For 15 crystals of three elements, the maximum zone-centre phonon frequency without LO shift and density of states near the Fermi level were calculated with LDA using SIESTA, and the results are given below.

| crystal | structure | max. phonon at Γ, no LO shift (cm⁻¹) | DOS within 0.2 eV of the Fermi level (states/eV per atom) |
|---|---|---|---|
| TaNbCo6 | P4/mmm | 276.6 | 0.990 |
| Ti3Pb2S2 | R-3m | 447.5 | 0.773 |
| Ga3Pb2S2 | R-3m | 207.4 | 0.530 |
| PtReS4 | P2/m | 389.0 | 0.516 |
| NbInS4 | R-3m | 379.3 | 0.485 |
| MgPtSb | half-Heusler | 236.5 | 0.411 |
| TiTaSi2 | P-6m2 | 425.2 | 0.409 |
| TiAlIr2 | P4/mmm | 337.3 | 0.402 |
| Al2CoRh | Heusler | 364.9 | 0.380 |
| BSbAs2 | P-3m1 | 815.2 | 0.324 |
| YInCu2 | Heusler | 204.3 | 0.322 |
| CdCuSb | half-Heusler | 174.4 | 0.293 |
| CaCuO2 | P4/mmm | 640.9 | 0.173 |
| Li4AsI | I4/mmm | 381.2 | 0.103 |
| CaCd3O4 | Pm-3m | 419.1 | 0.086 |

No clear connection between the maximum zone-centre phonon frequency without LO shift and the density of states near the Fermi level appears in these data. Of the crystals, 4 contain sulfur. Their mean density of states near the Fermi level is 0.576 states/eV per atom, compared with 0.354 states/eV per atom for the remainder. The highest density of states near the Fermi level in the table belongs to TaNbCo6, at 0.990 states/eV per atom, and the lowest to CaCd3O4, at 0.086 states/eV per atom. Although their maximum zone-centre phonon frequencies without LO shift are close (379.3 cm⁻¹ for NbInS4, 381.2 cm⁻¹ for Li4AsI), the density of states near the Fermi level of NbInS4 is 0.485 states/eV per atom and that of Li4AsI is 0.103 states/eV per atom.